The table below lists the change in volume per atom and maximum atomic spin moment of 20 point defects in crystals that contain oxygen, as calculated with PBE in VASP 6.6.1.

```
crystal	crystal structure	defect	change in volume (%)	max. spin moment of an atom (μB)
GaFeSb2O6	R3	Sn-doped, cell of 30 atoms	-4.747	3.90
InHO2	Pmn2_1	Zn-doped, cell of 32 atoms	-1.705	0.15
ZrSiO4	I4_1/amd	N-doped, cell of 36 atoms	0.644	0.52
ZnSnO3	R32	25% Ag	3.088	0.38
TiSiO4	I-4	Ag-doped, cell of 24 atoms	-5.534	0.14
SiO2	R32	Bi-doped, cell of 27 atoms	3.792	0.18
TaNbO5	Pm	P-doped, cell of 28 atoms	1.987	0.35
LuAl2GaO6	R3	Sn-doped, cell of 40 atoms	3.078	0.30
LiFeO2	I4_1/amd	12.5% Mg	3.099	3.53
ZnGa2O4	spinel	N-doped, cell of 28 atoms	0.386	0.39
CaPtB2O6	R-3	Sb-doped, cell of 40 atoms	1.424	0.16
Mg2As2O7	C2/m	4.76% P	4.320	0.38
CeO2	I4/mmm	N-doped, +1.6% biaxial strain in the (001) plane, cell of 24 atoms	-0.262	0.47
Sr2FeO3F	P4/nmm	16.7% N	-0.278	3.52
YMn2O4	C2/c	25% Fe	-1.305	4.39
SrRu2PbO6	Imm2	16.7% N	-0.275	0.23
Ga2NiO4	R3m	Li-doped, cell of 28 atoms	-1.278	1.60
Y3ScO6	R3	Hf-doped, cell of 30 atoms	-1.056	0.19
MgO	rock salt	N-doped, cell of 54 atoms	0.584	0.44
MgZn3O4	Amm2	Fe-doped, cell of 32 atoms	0.162	3.57
```

The largest change in volume per atom in this set belongs to Mg2As2O7 with 4.76% P (4.320 %), and the smallest change in volume per atom belongs to Ag-doped TiSiO4 (-5.534 %). The values for change in volume per atom and maximum atomic spin moment appear unrelated in this table. Although the change in volume per atom of Sn-doped LuAl2GaO6 (3.078 %) is close to that of LiFeO2 with 12.5% Mg (3.099 %), their maximum atomic spin moment differs clearly, at 0.30 μB against 3.53 μB.